The unnamed code was used with PBEsol to calculate the change in volume per atom, maximum gap near the Fermi level and distance to the site's neighbours of the 7 point defects in crystals that contain zinc tabulated below.

<table>
<tr><th>crystal</th><th>crystal structure</th><th>defect</th><th>change in volume (%)</th><th>max. gap near the Fermi level (eV)</th><th>mean distance to neighbours (Å)</th></tr>
<tr><td>Mg4ZnO5</td><td>C2/m</td><td>12.5% Li</td><td>-1.1</td><td>3.8</td><td>2.15</td></tr>
<tr><td>MgZn4O5</td><td>C2/m</td><td>Al-doped, cell of 30 atoms</td><td>0.9</td><td>1.3</td><td>1.97</td></tr>
<tr><td>Zn2SeS</td><td>P3m1</td><td>Ga-doped, cell of 36 atoms</td><td>1.3</td><td>1.1</td><td>2.49</td></tr>
<tr><td>ZnTe</td><td>zinc blende</td><td>3.7% Cl</td><td>0.1</td><td>1.0</td><td>2.64</td></tr>
<tr><td>ZnSnP2</td><td>I-42d</td><td>25% In</td><td>4.6</td><td>0.5</td><td>2.54</td></tr>
<tr><td>Zn2TeSe</td><td>P2</td><td>P-doped, cell of 24 atoms</td><td>-1.3</td><td>0.4</td><td>2.32</td></tr>
<tr><td>Sr2ZnBiP</td><td>P2_1/m</td><td>Sb-doped, cell of 30 atoms</td><td>-0.5</td><td>0.2</td><td>2.64</td></tr>
</table>

There is a broad tendency for a larger maximum gap near the Fermi level to go with a smaller distance to the site's neighbours. ZnTe with 3.7% Cl and P-doped Zn2TeSe go against this tendency. The maximum gap near the Fermi level of ZnTe with 3.7% Cl is larger (1.0 eV compared with 0.4 eV), but its distance to the site's neighbours, at 2.64 Å, is larger than the 2.32 Å of P-doped Zn2TeSe.